**Data set of crystals of space group Pmm2 with density and formation energy**

Listed below are the density and formation energy of 16 crystals of space group Pmm2, as calculated with optB86b-vdW in VASP 6.6.1.

```
crystal      density (g/cm³)  formation energy (eV/atom)
HfTi2MoN4                8.8                     −1.5444
HfAlCoCu                 9.5                     −0.1709
TiAlCoCu                 6.3                     −0.2237
HfTi2TaN4               10.3                     −1.7205
TaAlCoCu                10.0                     −0.0557
SnPbSeS                  6.6                     −0.5602
Ba2TiSnO6                6.6                     −2.9385
Ca2TiSnO6                4.5                     −2.8434
NbCd2SbAs4               5.4                      0.0986
TaCd2SbAs4               6.0                      0.1225
Fe3CoNi5Pt3             12.5                     −0.1306
TaW2MoS8                 6.8                     −1.0587
WMoN2                   12.6                     −0.4340
ZrHfTi2N4                8.2                     −1.8517
Sr2TiSnO6                5.7                     −2.9269
Fe3CoNi5Pd3              9.7                     −0.0337
```

Between formation energy and density there is no evident trend across the listed crystals.